Each row of the table is one of 9 crystals that contain gallium. The columns give the minimum optical phonon frequency, isotopically pure lattice thermal conductivity at 300 K and band gap from PBEsol calculations. The unnamed code was used for all of them.

```
crystal	structure	min. optical phonon at Γ (cm⁻¹)	lattice thermal conductivity at 300 K, single isotopes (W/(m K))	band gap (eV)
GaAs	wurtzite	54.2	32.49	0.435
Ga2Se3	I4_1md	42.6	1.48	1.729
Ga2O3	P6_3/mmc	91.4	6.36	2.088
GaIn5BiP5	Pmm2	14.4	4.12	0.000
Ga4Sb3As	P3m1	36.2	16.55	0.000
Ga4AsP3	P3m1	54.7	45.16	0.943
Ga2O3	R3m	125.7	7.61	1.939
Ga3Ru	P4_2/mnm	64.8	5.94	0.321
GaAs	Pa-3	60.8	11.83	0.000
```

The range of the isotopically pure lattice thermal conductivity at 300 K runs from 1.48 W/(m K) for Ga2Se3 to 45.16 W/(m K) for Ga4AsP3. The band gap and the isotopically pure lattice thermal conductivity at 300 K show no clear relation in this table. Keep in mind that PBEsol usually underestimates band gaps relative to measurement.